# Table of band gap and electron affinity for films that contain chlorine

Listed here are 8 films that contain chlorine with their band gap and electron affinity. The values come from calculations with PBE+D3(BJ), run in SIESTA 5.4.2.

| crystal | crystal structure | film | band gap (eV) | electron affinity (eV) |
|---|---|---|---|---|
| Ag2BrCl(11-20) | R-3m | 5.9 Å | 0.899 | 4.5 |
| CsGeBr2Cl(010) | Cm | 8.0 Å | 2.668 | 3.2 |
| KNa2Cl3(110) | – | 8 Å, Na at the surface | 3.507 | 2.3 |
| RbLaCl4(11-20) | R-3m | 7.6 Å | 3.787 | 2.8 |
| KCl(110) | – | 8 Å, K at the surface | 4.542 | 0.7 |
| K3BrCl2(001) | Immm | 20.7 Å | 4.548 | 0.7 |
| Rb2KCl3(110) | – | 8 Å, Rb at the surface | 4.692 | 0.3 |
| LiCl(001) | rock salt | 5.1 Å | 6.445 | 0.6 |

- In this set the band gap is largest for LiCl(001) (6.445 eV) and smallest for Ag2BrCl(11-20) (0.899 eV).
- A larger electron affinity goes, on the whole, with a smaller band gap.
- RbLaCl4(11-20) runs against this tendency: its electron affinity of 2.8 eV is larger than that of KNa2Cl3(110) (2.3 eV), yet its band gap, 3.787 eV, is larger than the 3.507 eV of KNa2Cl3(110).
- A mean band gap of 2.705 eV holds for the 3 crystals that contain bromine. For the remaining crystals it is 4.595 eV.